**Minimum direct gap and formation energy, computed for crystals of four elements**

Values of minimum direct gap and formation energy for 10 crystals of four elements are given below. They were computed with VASP 6.6.1 using r2SCAN.

```
crystal	structure	minimum direct gap (eV)	formation energy (eV/atom)
PbSbS2Br	C2/m	1.588	-0.624
Sr2TiSnO6	Fm-3m	3.583	-2.990
KScTeS	Pmm2	1.869	-1.491
LaHf2TaO8	I-4	4.463	-3.622
CdCu2SnO4	C2/m	0.696	-1.203
InB3Sb2P2	R3m	0.220	0.155
AlGaIn2N4	I-4	1.362	-0.622
NaCu2SbS4	I-42m	0.572	-0.502
BaSrHf2O6	I-42m	4.460	-3.740
Al2In4Sb3P3	Cm	0.321	-0.277
```

The data show a general tendency for minimum direct gap to fall as formation energy rises. PbSbS2Br departs from the tendency relative to CdCu2SnO4: formation energy -0.624 eV/atom against -1.203 eV/atom, minimum direct gap 1.588 eV against 0.696 eV. Its minimum direct gap is thus larger although its formation energy is higher. Of all entries, InB3Sb2P2 has the highest formation energy, at 0.155 eV/atom, and BaSrHf2O6 the lowest, at -3.740 eV/atom. Some of these crystals exist only on paper. Calculations of this kind cannot show which of them can be made.